**Table of sheets that contain tin: minimum direct gap and layer spacing**

The table lists the minimum direct gap and layer spacing of 7 sheets that contain tin. All values were calculated with PBE+D3(BJ) in CP2K 2026.2.

```
crystal       form  minimum direct gap (eV)  layer spacing (Å)
SnSe2     4 layers                      0.9              5.952
Sn3Se2S4  2 layers                      0.9              5.814
SnSeS     5 layers                      0.5              5.809
Sn2SeS3   2 layers                      1.1              5.739
GeSnS4    2 layers                      1.1              5.710
SnS2      3 layers                      1.7              5.697
GeSn3S8   2 layers                      1.2              5.670
```

Crystals with a larger minimum direct gap mostly have a smaller layer spacing. This is a tendency, not a strict rule. Against this tendency, the layer spacing of SnSe2 (5.952 Å) is larger than that of SnSeS (5.809 Å), although SnSe2 has a larger minimum direct gap (0.9 eV against 0.5 eV). The crystals that contain selenium number 4. A mean minimum direct gap of 0.9 eV is found for them, against 1.3 eV for the rest. Of all entries, the minimum direct gap of SnS2 is largest (1.7 eV). That of SnSeS is smallest (0.5 eV).